## Table of maximum gap near the Fermi level and substitution energy for point defects in crystals that contain germanium

Here are 11 point defects in crystals that contain germanium. The columns show maximum gap near the Fermi level and substitution energy. These are calculated values. The method is PBEsol, and the program is Quantum ESPRESSO 7.5.

```
crystal    crystal structure                      defect  max. gap near the Fermi level (eV)  substitution energy (eV)
ZnGeO3                   R3c  Ga-doped, cell of 40 atoms                               1.403                       0.2
Si3Ge3N8                  Cc   B-doped, cell of 28 atoms                               3.570                       0.4
SiGeSnN4                  Cc  In-doped, cell of 28 atoms                               1.453                       1.3
Ge3N4                  Fd-3m   O-doped, cell of 28 atoms                               1.660                      −1.2
ZnCu2GeS4                I-4  Ga-doped, cell of 32 atoms                               0.345                       0.9
Si9Ge                    R3m  Ga-doped, cell of 40 atoms                               0.291                       0.6
SiGeO4                   I-4  Ga-doped, cell of 30 atoms                               4.504                       2.3
CdGeP2                 I-42d  Tl-doped, cell of 32 atoms                               0.441                       1.3
Zr3Ge3N8                R-3m   C-doped, cell of 28 atoms                               0.976                       3.5
Ge2SiN4                I-42d   B-doped, cell of 28 atoms                               2.568                       0.3
SiGe5N8                   Pm  In-doped, cell of 28 atoms                               2.218                       2.9
```

Compare the maximum gap near the Fermi level with the substitution energy. No clear pattern appears.

Each defect is neutral. The energies assume that atoms go to or come from the pure elements.